Computed maximum atomic spin moment and degree of spin polarisation near the Fermi level for crystals that contain titanium

Here we summarize optB88-vdW calculations in VASP 6.6.1 of the maximum atomic spin moment and degree of spin polarisation near the Fermi level for 6 crystals that contain titanium. All calculations start from structures relaxed with PBE.

```
crystal             max. spin moment of an atom (μB)  degree of spin polarisation (%)
TiFeO3 (R-3)                                     3.6                              100
KTi2FeO6 (P4/mmm)                                3.8                               91
SrHfTi2O6 (R32)                                  0.7                               48
Ti2Co3Ag (R-3m)                                  1.0                               39
Sr2TiRuO6 (P4/mmm)                               0.5                               21
Ca3TiAs2C (P-6m2)                                0.7                                9
```

Of all the crystals listed, KTi2FeO6 has the largest maximum atomic spin moment (3.8 μB) and Sr2TiRuO6 the smallest (0.5 μB). The degree of spin polarisation near the Fermi level and the maximum atomic spin moment tend to move in the same direction here, so crystals with a higher degree of spin polarisation near the Fermi level generally have a larger maximum atomic spin moment. The trend does not hold for TiFeO3 and KTi2FeO6. With 100 % against 91 %, TiFeO3 has the higher degree of spin polarisation near the Fermi level, and still its maximum atomic spin moment, at 3.6 μB, is smaller than that of KTi2FeO6, at 3.8 μB.

These calculations do not settle whether each crystal can be made. A few of them have so far been described only on paper.